For this exercise we take 8 crystals of the NiAs type and tabulate their densities, values that were calculated with mBEEF using VASP. The mean atomic mass is simply obtained from the formula of each crystal, not from the calculations.

```
crystal  density (g/cm³)  mean atomic mass (u)
TiS                4.500                 39.96
PdGe               9.041                 89.53
NbN                8.465                 53.46
TaS               11.876                106.50
CoS                6.149                 45.50
VS                 5.247                 41.50
BaO                6.146                 76.66
SrO                4.980                 51.81
```

The density ranges from 4.500 g/cm³ for TiS up to 11.876 g/cm³ for TaS. If we order the crystals by density, the mean atomic mass mostly increases along the list, so a higher density tends to come with a higher mean atomic mass. A case that runs against it is NbN, whose density of 8.465 g/cm³ exceeds the 6.146 g/cm³ of BaO, while its mean atomic mass of 53.46 u is lower than the value for BaO, 76.66 u. Comparing the volumes per atom settles the question. For BaO it is 20.712 Å³, for NbN it is 10.487 Å³. Density is the mean atomic mass divided by this volume, so although the atoms of BaO are heavier, the greater room they occupy makes BaO the less dense of the two. A similar density does not guarantee a similar mean atomic mass. For CoS and BaO the density is 6.149 g/cm³ and 6.146 g/cm³, but the mean atomic mass is 45.50 u and 76.66 u.